Computed density of states near the Fermi level, volume per atom, formation energy and density: crystals that contain carbon

The table lists the density of states near the Fermi level, volume per atom, formation energy and density of 7 crystals that contain carbon, as calculated with r2SCAN-L in VASP.

```
crystal	DOS within 0.2 eV of the Fermi level (states/eV per atom)	volume per atom (Å³)	formation energy (eV/atom)	density (g/cm³)
In4C3 (R-3m)	0.04	17.186	0.83	6.8
TaMoCN (Pmm2)	0.10	10.703	-0.74	11.7
Hf3C2N (I4/mmm)	0.19	12.172	-1.43	13.0
HfMoSi2C4 (P3m1)	0.30	12.308	0.01	6.4
ZrNbC2 (R-3m)	0.33	12.099	-0.87	7.1
NbWSi2C4 (P3m1)	0.34	11.891	0.07	6.7
TaV3C4 (Pm-3m)	0.57	9.678	-0.55	8.2
```

The formation energy of In4C3, 0.83 eV/atom, is the highest value in the table. At the other end, −1.43 eV/atom is obtained for Hf3C2N. Formation energy and density tend to run in opposite directions: where the formation energy is higher, the density is mostly lower. An exception is found for In4C3 and HfMoSi2C4: the formation energy of In4C3 is higher (0.83 eV/atom against 0.01 eV/atom), yet its density is higher (6.8 g/cm³ against 6.4 g/cm³).